The table lists 19 crystals of three elements together with their minimum direct gap and formation energy, as calculated with r2SCAN+rVV10+SOC in the unnamed plane-wave code.

| crystal | minimum direct gap (eV) | formation energy (eV/atom) |
|---|---|---|
| Ga3InTe4 (P3m1) | 0.752 | −0.397 |
| LaIn2N3 (P-3m1) | 1.349 | −0.490 |
| ZnPbS2 (P-6m2) | 0.766 | −0.556 |
| Cd3Te2Se (I-4m2) | 0.766 | −0.565 |
| Cd2TeSe (P3m1) | 0.393 | −0.592 |
| Cd2TeSe (R3m) | 0.374 | −0.593 |
| Cd2TeSe (P-4m2) | 0.702 | −0.598 |
| Zn3Te2Se (I-4m2) | 1.350 | −0.602 |
| Ga3InSe4 (P3m1) | 1.106 | −0.651 |
| Ga3InS4 (P3m1) | 1.770 | −0.787 |
| ScInS2 (P6_3/mmc) | 1.556 | −1.585 |
| TlAsF6 (R-3) | 5.232 | −2.338 |
| RbAsF6 (R-3) | 6.697 | −2.697 |
| CsAsF6 (R-3) | 6.862 | −2.709 |
| CaSnF6 (Fm-3m) | 6.644 | −3.332 |
| CaSiF6 (Fm-3m) | 8.202 | −3.788 |
| CaTiF6 (Fm-3m) | 5.385 | −3.926 |
| CaZrF6 (Fm-3m) | 7.676 | −4.116 |
| CaHfF6 (Fm-3m) | 8.102 | −4.137 |

As a rough rule here, the larger the minimum direct gap, the lower the formation energy. The trend does not hold for LaIn2N3 compared with Cd2TeSe (P-4m2). With 1.349 eV against 0.702 eV, LaIn2N3 has the larger minimum direct gap, but its formation energy of −0.490 eV/atom is higher than that of Cd2TeSe (P-4m2), which is −0.598 eV/atom.